Calculations with r2SCAN, carried out in the unnamed code, gave the net spin moment per atom and work function of 13 films with (11-20) faces shown in the table. Before the properties were calculated, each structure had been relaxed at the PBEsol level.

| crystal | crystal structure | film | net moment per atom (μB) | work function (eV) |
|---|---|---|---|---|
| VTl2CS(11-20) | P-6m2 | 6.9 Å | 0.20 | 3.393 |
| FeCoNi(11-20) | P3m1 | 3.7 Å | 1.93 | 4.070 |
| MgMnMo2N4(11-20) | P-3m1 | 5.7 Å | 0.34 | 4.141 |
| FeNiCu(11-20) | P3m1 | 6.2 Å | 1.22 | 4.231 |
| CoCuAg(11-20) | P3m1 | 5.3 Å | 0.62 | 4.267 |
| MnFeNiPt(11-20) | R3m | 8.0 Å | 1.94 | 4.296 |
| FeCo2(11-20) | P-6m2 | 6.1 Å | 2.16 | 4.303 |
| CoCu2Ag(11-20) | P-6m2 | 3.9 Å | 0.46 | 4.339 |
| FeCo3(11-20) | P-6m2 | 7.4 Å | 2.07 | 4.348 |
| MnSb(11-20) | – | 8 Å, Mn at the surface | 1.78 | 4.415 |
| CoPd(11-20) | WC type | 8.0 Å | 1.20 | 4.538 |
| Ni6Pt(11-20) | R-3m | 3.8 Å | 0.76 | 4.588 |
| Co2Ni2Pt(11-20) | R3m | 3.9 Å | 1.22 | 4.647 |

The data gave no indication that the net spin moment per atom and the work function were related. The mean net spin moment per atom was 1.86 μB among the 5 crystals that contain iron and 0.82 μB among those that did not. Of the crystals in the table, FeCo2(11-20) had the largest net spin moment per atom (2.16 μB) and VTl2CS(11-20) the smallest net spin moment per atom (0.20 μB).